# Data set: band gap and formation energy of crystals that contain lithium

Each row holds one of 12 crystals that contain lithium, with its band gap and formation energy as calculated by r2SCAN in VASP 6.6.1.

| crystal | structure | band gap (eV) | formation energy (eV/atom) |
|---|---|---|---|
| Li2CO3 | C2/m | 5.2 | -1.9511 |
| Li4I3Cl | Pm-3m | 4.9 | -1.5769 |
| LiAlSe2 | I-42d | 3.5 | -1.2696 |
| NaLiTa2O6 | Amm2 | 3.1 | -2.8828 |
| LiCu3O2 | Pn-3m | 0.0 | -0.4554 |
| LiGa2Ag | P2/m | 0.0 | -0.1603 |
| Li2InPTe | P4/mmm | 0.0 | -0.5937 |
| Li2TlAg | Heusler | 0.0 | -0.2150 |
| LiC6 | P6/mmm | 0.0 | -0.1324 |
| Li5In3O4 | P2 | 0.0 | -1.4502 |
| LiHgCl3 | cubic perovskite | 0.0 | -0.9365 |
| LiPt | P2_13 | 0.0 | -0.4086 |

- NaLiTa2O6 shows the lowest formation energy (-2.8828 eV/atom), while LiC6 shows the highest (-0.1324 eV/atom).
- A higher formation energy generally goes with a smaller band gap in this table.
- Li4I3Cl and NaLiTa2O6 run against this tendency: Li4I3Cl has the higher formation energy (-1.5769 eV/atom against -2.8828 eV/atom), yet its band gap is larger (4.9 eV against 3.1 eV).
- The 4 crystals that contain oxygen have a mean formation energy of -1.6849 eV/atom. The others average -0.6616 eV/atom.